**Calculated minimum direct gaps for crystals that contain selenium**

This table holds calculated minimum direct gaps for 9 crystals that contain selenium. The calculations used LDA and were run in ABINIT. The mean atomic mass is fixed by the formula of each crystal, so it is not an output of the calculations.

```
crystal  structure  minimum direct gap (eV)  mean atomic mass (u)
Li2SeO3         Cc                      4.0                  23.5
Cu2Se        Pn-3m                      1.7                  68.7
MgZnSe2       P3m1                      1.6                  61.9
Ag2Se        Pn-3m                      1.5                  98.2
MgCdSe2        R3m                      1.2                  73.7
ZrSeS         P3m1                      1.1                  67.4
NaNbSeS      P-6m2                      0.9                  56.7
K2SeO       P6_3mc                      0.8                  43.3
NaVSeS       P-6m2                      0.2                  46.2
```

Knowing the minimum direct gap of a crystal in this set says little about its mean atomic mass. At the top of the minimum direct gap range is Li2SeO3 with 4.0 eV, and at the bottom is NaVSeS with 0.2 eV.